This record gives calculated net spin moment per atom and formation energy for 11 crystals that contain vanadium. The calculations were run in GPAW 26.7.0 with PBE+D3(BJ). The mean atomic mass column was taken from the formula, not from the calculations.

```
crystal            mean atomic mass (u)  net moment per atom (μB)  formation energy (eV/atom)
VPt3Se8 (P2/m)                      106                     0.126                       -0.40
HfVS4 (P2/m)                         60                     0.170                       -1.27
Nb3VSe4S4 (P-3m1)                    64                     0.060                       -0.96
ZrVO4 (P-3m1)                        34                     0.167                       -2.57
NbVSn2S8 (P2/m)                      53                     0.148                       -0.74
VAlTe4 (P2/m)                        98                     0.153                       -0.24
VGaAs2I2 (Cm)                        87                     0.130                       -0.27
VPtTe2Se2 (P2/m)                    110                     0.236                       -0.34
ZrHfVTe6 (Cm)                       121                     0.174                       -0.64
VW2MoS8 (P3m1)                       64                     0.067                       -0.99
VPtS4 (C2/m)                         62                     0.186                       -0.61
```

Crystals with a higher mean atomic mass generally had a higher formation energy as well. Against the tendency, ZrHfVTe6 shows a higher mean atomic mass than VGaAs2I2 (121 u vs. 87 u), while its formation energy is lower (-0.64 eV/atom vs. -0.27 eV/atom). Of all entries, VAlTe4 had the highest formation energy (-0.24 eV/atom) and ZrVO4 the lowest (-2.57 eV/atom).